We calculate the density of states near the Fermi level and surface energy of 14 films with (010) faces with PBEsol in SIESTA and collect the values in the table below.

| crystal | crystal structure | film | DOS within 0.2 eV of the Fermi level (states/eV per atom) | surface energy (J/m²) |
|---|---|---|---|---|
| Ta3CN2(010) | Cm | 8.9 Å | 0.5 | 3.370 |
| CoPt2Rh(010) | C2/m | 4.0 Å | 1.6 | 2.703 |
| Cu3Pt(010) | C2/m | 8.1 Å | 0.3 | 2.354 |
| CuRuBC(010) | Amm2 | 7.0 Å | 0.7 | 2.340 |
| TiTaSi4(010) | Amm2 | 7.1 Å | 0.4 | 2.095 |
| TiAl2N3(010) | Pmmn | 6.1 Å | 0.2 | 1.787 |
| Al2RuN3(010) | Pmmn | 4.2 Å | 0.4 | 1.653 |
| ZrTiN2(010) | Pmmn | 8.8 Å | 0.4 | 1.623 |
| TiSi(010) | Cmmm | 6.2 Å | 0.8 | 1.435 |
| VRuO4(010) | P2_1/c | 7.2 Å | 0.7 | 1.358 |
| Y2Al3SiSn(010) | Cm | 10.3 Å | 0.5 | 1.288 |
| LiTi2O4(010) | Imm2 | 8.0 Å | 0.3 | 0.825 |
| MgIn2(010) | C2/m | 4.3 Å | 0.7 | 0.749 |
| SrScSi2Sn2(010) | Amm2 | 4.2 Å | 0.6 | 0.704 |

Of all entries, Ta3CN2(010) reaches the highest surface energy (3.370 J/m²), while SrScSi2Sn2(010) stays at the lowest (0.704 J/m²). Sorting by the density of states near the Fermi level leaves the surface energy without any clear pattern.